Calculated surface energy, band gap, electron affinity and ionisation energy of films with (001) faces

This table shows the surface energy, band gap, electron affinity and ionisation energy of 7 films with (001) faces. None of the values is measured: all were calculated in SIESTA with PBEsol.

| crystal | crystal structure | film | surface energy (J/m²) | band gap (eV) | electron affinity (eV) | ionisation energy (eV) |
|---|---|---|---|---|---|---|
| SiO2(001) | P4_12_12 | 7.0 Å | 2.12 | 3.664 | 4.51 | 8.2 |
| SiGeO4(001) | P2_1 | 21.1 Å | 1.58 | 2.844 | 5.14 | 8.0 |
| HfGeO4(001) | I4_1/a | 10.5 Å | 1.29 | 3.716 | 3.71 | 7.4 |
| NaF(001) | rock salt | 13.9 Å | 0.34 | 6.074 | 0.61 | 6.7 |
| ZrO2(001) | Pnma | 14.5 Å | 0.85 | 3.694 | 2.25 | 5.9 |
| LaScO3(001) | Pnma | 11.3 Å | 1.32 | 3.621 | 1.86 | 5.5 |
| SrMgO2(001) | Pnma | 5.4 Å | 1.33 | 2.832 | 2.39 | 5.2 |

Among the crystals in the table, NaF(001) has the largest band gap (6.074 eV), and SrMgO2(001) has the smallest band gap (2.832 eV). There is a tendency in the table for the surface energy to be lower where the band gap is larger. We should not read too much into this tendency. For SiO2(001) the band gap is 3.664 eV and for SrMgO2(001) it is 2.832 eV, so SiO2(001) has the larger band gap. Its surface energy, however, is higher, at 2.12 J/m² against 1.33 J/m². SiO2(001) and LaScO3(001) have nearly the same band gap (3.664 eV and 3.621 eV), but clearly different surface energies: 2.12 J/m² and 1.32 J/m².